**Calculated electron affinity, band gap and ionisation energy for films with (101) faces**

The table below lists the electron affinity, band gap and ionisation energy of 10 films with (101) faces, all calculated with HSE06@PBE in GPAW. The crystal structures were relaxed beforehand with a different method, PBEsol.

| crystal | crystal structure | film | electron affinity (eV) | band gap (eV) | ionisation energy (eV) |
|---|---|---|---|---|---|
| GeO2(101) | rutile | 4.8 Å | 5.0 | 5.3 | 10.297 |
| PtS(101) | P4_2/mmc | 12.1 Å | 4.8 | 1.3 | 6.139 |
| HfO2(101) | – | 9 Å, O at the surface | 1.8 | 6.2 | 7.957 |
| InTlSe2(101) | I4/mcm | 5.2 Å | 3.0 | 2.1 | 5.126 |
| ZnGa2S4(101) | – | 9 Å, S at the surface | 3.8 | 3.2 | 7.047 |
| KAlTe2(101) | I4/mcm | 8.0 Å | 2.4 | 2.7 | 5.189 |
| ZnGa2TeS3(101) | – | 9 Å, Te at the surface | 3.6 | 2.4 | 5.981 |
| Pt3SeS2(101) | – | 9 Å, Se at the surface | 4.8 | 0.9 | 5.786 |
| ZrO2(101) | P4_2/nmc | 5.9 Å | 2.1 | 5.7 | 7.821 |
| NaMgAs(101) | P4/nmm | 11.2 Å | 4.1 | 1.1 | 5.214 |

Broadly, the crystals with a larger band gap are the ones with a higher ionisation energy, though there are exceptions. One exception is InTlSe2(101) compared with Pt3SeS2(101): the band gap of InTlSe2(101) is larger (2.1 eV against 0.9 eV), but its ionisation energy is lower, at 5.126 eV against 5.786 eV. The highest ionisation energy here belongs to GeO2(101), at 10.297 eV. The lowest ionisation energy belongs to InTlSe2(101), at 5.126 eV.